Using VASP 6.6.1 with PBE, we computed the density, formation energy and volume per atom of 19 crystals of three elements, and the table reports the results.

| crystal | density (g/cm³) | formation energy (eV/atom) | volume per atom (Å³) |
|---|---|---|---|
| In2Bi3Sb (P-6m2) | 8.356 | 0.1059 | 32.40 |
| In8As7P (Pm) | 5.234 | -0.2380 | 29.23 |
| Sn2SeS3 (Ima2) | 4.509 | -0.3507 | 25.33 |
| LaOs4Sb12 (Im-3) | 9.374 | -0.1960 | 24.60 |
| Ga7As3P4 (R3m) | 4.502 | -0.3801 | 22.04 |
| Ga5AsP4 (R3m) | 4.249 | -0.4001 | 21.39 |
| KBS2 (R3m) | 2.318 | -0.2224 | 20.42 |
| Be4TeS7 (F-43m) | 2.663 | -0.4185 | 20.17 |
| Li4ICl3 (Pm-3m) | 2.708 | -1.6412 | 20.01 |
| Zr3Ta2Si3 (P6_3/mcm) | 8.326 | -0.7764 | 17.95 |
| Ta6AlSi (Pm-3) | 13.744 | -0.1798 | 17.23 |
| ZrMoSi2 (Pmmm) | 6.255 | -0.2734 | 16.15 |
| LaFe2P2 (I4/mmm) | 6.526 | -1.0045 | 15.91 |
| RbScO2 (P6_3/mmc) | 4.481 | -2.6658 | 15.05 |
| Ca4ZnO5 (I4/m) | 3.796 | -2.5998 | 13.37 |
| Zn2CuO3 (P6_3mc) | 5.495 | -1.0727 | 12.20 |
| ScTaO4 (Cmmm) | 6.580 | -3.1568 | 12.19 |
| FeNiP (Pm) | 7.284 | -0.5074 | 11.06 |
| MgFeO2 (Pmmm) | 4.739 | -1.7680 | 9.82 |

The formation energy ranges from -3.1568 eV/atom for ScTaO4 to 0.1059 eV/atom for In2Bi3Sb. Crystals with a larger volume per atom tend to have a higher formation energy as well, although the trend is not strict. Ga7As3P4 runs against this trend. Its volume per atom is larger than that of Ta6AlSi (22.04 Å³ against 17.23 Å³), yet its formation energy is lower (-0.3801 eV/atom against -0.1798 eV/atom). Although the volume per atom of Zn2CuO3 (12.20 Å³) is close to that of ScTaO4 (12.19 Å³), their formation energies differ clearly, at -1.0727 eV/atom and -3.1568 eV/atom. Averaged over the 5 crystals that contain oxygen, the formation energy is -2.2526 eV/atom. For the remaining crystals, the average is -0.4630 eV/atom.